For 8 crystals that contain tellurium, the band gaps were calculated with PBEsol using FLEUR, and the results are collected in the following table. The column for mean atomic mass comes from the chemical formula alone and not from the calculations.

| crystal | structure | band gap (eV) | mean atomic mass (u) |
|---|---|---|---|
| Au2Ge2Te5 | P-3m1 | 0.000 | 131 |
| Cd2TeSe | P-4m2 | 0.400 | 108 |
| BiTe3 | R3m | 0.000 | 148 |
| Mg2TeSe | R-3m | 0.476 | 64 |
| MgZnTe2 | R3m | 1.298 | 86 |
| Sn3Te2Se | I4/mmm | 0.000 | 115 |
| NbTe | NiAs type | 0.000 | 110 |
| Zn2TeS | P-4m2 | 0.894 | 73 |

The mean atomic mass and the band gap tend to move in opposite directions: most crystals with a higher mean atomic mass have a smaller band gap. The comparison of MgZnTe2 with Mg2TeSe runs against this pattern. Although MgZnTe2 has a higher mean atomic mass (86 u versus 64 u), its band gap of 1.298 eV is larger than that of Mg2TeSe (0.476 eV).